The table below lists the gap between filled and empty levels and maximum shift of a host atom of 9 point defects in crystals that contain carbon, all calculated with PBEsol in GPAW 26.7.0.

```
crystal	crystal structure	defect	gap between filled and empty levels (eV)	max. shift of a host atom (Å)
SnGeSiC	P3m1	Si interstitial, cell of 33 atoms	0.000	1.656
Si5PbC6	P3m1	Cu interstitial, cell of 37 atoms	0.000	0.239
VInC2	P3m1	In vacancy, cell of 35 atoms	0.000	0.558
Mg3TeC	Pm-3m	C vacancy, cell of 39 atoms	0.000	0.061
TiSiC2	P6_3mc	Si-on-C antisite (next to 3 Si and 1 Ti), cell of 32 atoms	0.024	0.717
TiSi3C4	Pmm2	Si vacancy (site 2 of 2), cell of 31 atoms	0.092	0.670
GeC	–	C vacancy, sheet, cell of 31 atoms	0.465	0.775
TiSi4C5	P3m1	Si vacancy (site 1 of 4), cell of 39 atoms	0.544	1.282
B6SeC3S2	–	Se-on-S antisite, sheet, cell of 36 atoms	0.941	0.043
```

Of all entries, the Se-on-S antisite in B6SeC3S2 has the smallest maximum shift of a host atom and the Si interstitial in SnGeSiC the largest, at 0.043 Å and 1.656 Å respectively. In this table, maximum shift of a host atom and gap between filled and empty levels do not appear to be related in any clear way. The mean maximum shift of a host atom is 0.913 Å for the 5 crystals that contain silicon and 0.359 Å for all the others.